Listed: 13 sheets that contain vanadium, with their net spin moment per atom and mean nearest-neighbour distance from PBE calculations in the unnamed plane-wave code.

| crystal | net moment per atom (μB) | mean nearest-neighbour distance (Å) |
|---|---|---|
| VCr3Cl4O4 | 0.92 | 2.0997 |
| VCrCl2O2 | 0.83 | 2.1043 |
| V3CrCl4O4 | 0.75 | 2.0972 |
| VClO | 0.67 | 2.0948 |
| V2Br3Cl3 | 0.50 | 2.4435 |
| V2Br3Cl2F | 0.50 | 2.2847 |
| V2Br3ClF2 | 0.50 | 2.2417 |
| V2Br3F3 | 0.50 | 2.2024 |
| VBiTe3 | 0.40 | 2.8867 |
| VS2 | 0.32 | 2.3643 |
| HfVSiGeTe8 | 0.08 | 2.6933 |
| TaVMo2Se8 | 0.05 | 2.5308 |
| VWSe2S2 | 0.01 | 2.4171 |

Crystals with a larger net spin moment per atom mostly have a smaller mean nearest-neighbour distance. An exception: the net spin moment per atom of VBiTe3 is larger than that of VWSe2S2 (0.40 μB against 0.01 μB), but its mean nearest-neighbour distance is larger (2.8867 Å against 2.4171 Å).